### Computed volume per atom, band gap and density for a set of crystals that contain rubidium

VASP 6.6.1 calculations at the PBEsol level supplied the volume per atom, band gap and density of the 6 crystals that contain rubidium collected here. The mean atomic mass is not a calculated result. It follows directly from the chemical formula.

| crystal | structure | mean atomic mass (u) | volume per atom (Å³) | band gap (eV) | density (g/cm³) |
|---|---|---|---|---|---|
| RbMgH3 | cubic perovskite | 22.56 | 13.4 | 2.1 | 2.79 |
| Rb2AlTlCl6 | P4/mmm | 61.50 | 30.4 | 0.0 | 3.36 |
| Rb3CrBr6 | I4/mmm | 78.78 | 38.9 | 1.3 | 3.36 |
| RbCuO | I4/mmm | 55.00 | 21.4 | 1.1 | 4.26 |
| Rb2AgSbI6 | P4/mmm | 116.20 | 41.6 | 0.0 | 4.64 |
| Rb2HgRuF6 | Fm-3m | 58.66 | 20.9 | 0.0 | 4.66 |

Sorting the table by density reveals a broad trend: crystals with a higher density mostly have a smaller band gap. RbCuO and Rb2AlTlCl6 do not fit the pattern. The density of RbCuO, 4.26 g/cm³, is higher than that of Rb2AlTlCl6, 3.36 g/cm³, but its band gap is larger: 1.1 eV versus 0.0 eV.

Measured band gaps are usually larger than those calculated with PBEsol. These results say nothing about whether each crystal can be made. Some of them have so far existed only on paper.